Tabulated band gap and refractive index for crystals of four elements

The band gap and refractive index of 9 crystals of four elements were calculated with SG4 by means of VASP 6.6.1. The values are reported in the table below. Relaxation of the crystal structures had been carried out with r2SCAN before the present calculations were made.

```
crystal	band gap (eV)	long-wavelength refractive index
MgZn3Se2S2 (C2)	1.86	2.46
Mg3ZnSe2S2 (C2)	2.45	2.22
MgZnSeS (Cc)	2.18	2.33
Sr4TiSnO8 (C2/m)	3.20	2.10
TiZn2SnO6 (R3)	2.61	2.31
Mg2TiSnO6 (R3)	3.19	2.09
Li3TaSe3S (R3m)	2.75	1.81
Na3TaSe3S (R3m)	2.84	1.56
HfGeN2O (Cc)	3.52	2.03
```

- Among the crystals listed, MgZn3Se2S2 has the highest refractive index, at 2.46, whereas the lowest refractive index, 1.56, belongs to Na3TaSe3S.
- The refractive index and the band gap are broadly related in the opposite sense, a higher refractive index usually going with a smaller band gap.
- Comparison of Sr4TiSnO8 with Li3TaSe3S shows a departure from this pattern. The refractive index of Sr4TiSnO8 is higher (2.10 compared with 1.81), whereas its band gap is larger (3.20 eV compared with 2.75 eV).
- Another deviation is observed for HfGeN2O and Na3TaSe3S. Of the two, the higher refractive index belongs to HfGeN2O, at 2.03 against 1.56, whereas the band gap of HfGeN2O is larger, at 3.52 eV against 2.84 eV.
- A mean refractive index of 2.33 is obtained for the 4 crystals that contain zinc, as compared with 1.92 for the others.